I ran HSE06@PBE calculations in GPAW 26.7.0 for 11 films with (100) faces, and the table below gives the minimum direct gap and ionisation energy that came out of them. Before these calculations, the structures were relaxed with PBE.

| crystal | crystal structure | film | minimum direct gap (eV) | ionisation energy (eV) |
|---|---|---|---|---|
| SiO2(100) | – | 8 Å, O at the surface | 6.512 | 10.0 |
| CO2(100) | P4_12_12 | 4.1 Å | 6.971 | 9.5 |
| SnO2(100) | Pbcn | 9.6 Å | 2.595 | 9.3 |
| BaSrF4(100) | Pmn2_1 | 6.0 Å | 7.849 | 9.0 |
| HfO2(100) | Pca2_1 | 13.2 Å | 5.949 | 8.3 |
| ZrO2(100) | I4_1/amd | 6.0 Å | 5.686 | 7.7 |
| HfGeO4(100) | I-4m2 | 5.8 Å | 4.219 | 7.7 |
| GaAlN2(100) | – | 10 Å, Al at the surface | 3.592 | 6.8 |
| Al3AsP2(100) | Pmn2_1 | 5.9 Å | 1.258 | 5.9 |
| SiGe(100) | Pmma | 7.9 Å, H-capped | 1.894 | 5.0 |
| LiBeP(100) | P4/nmm | 7.2 Å | 2.580 | 4.7 |

Of all the crystals in the table, BaSrF4(100) has the largest minimum direct gap, at 7.849 eV, while Al3AsP2(100) has the smallest, at 1.258 eV. The ionisation energy and the minimum direct gap broadly go together here, so that a higher ionisation energy usually comes with a larger minimum direct gap. An example that does not follow the pattern is SnO2(100), whose ionisation energy of 9.3 eV exceeds the 7.7 eV of ZrO2(100), while the minimum direct gap of SnO2(100) (2.595 eV) is smaller than that of ZrO2(100) (5.686 eV). SiO2(100) and BaSrF4(100) go against it too, since SiO2(100) has the higher ionisation energy (10.0 eV against 9.0 eV) and yet its minimum direct gap is smaller than that of BaSrF4(100) (6.512 eV against 7.849 eV).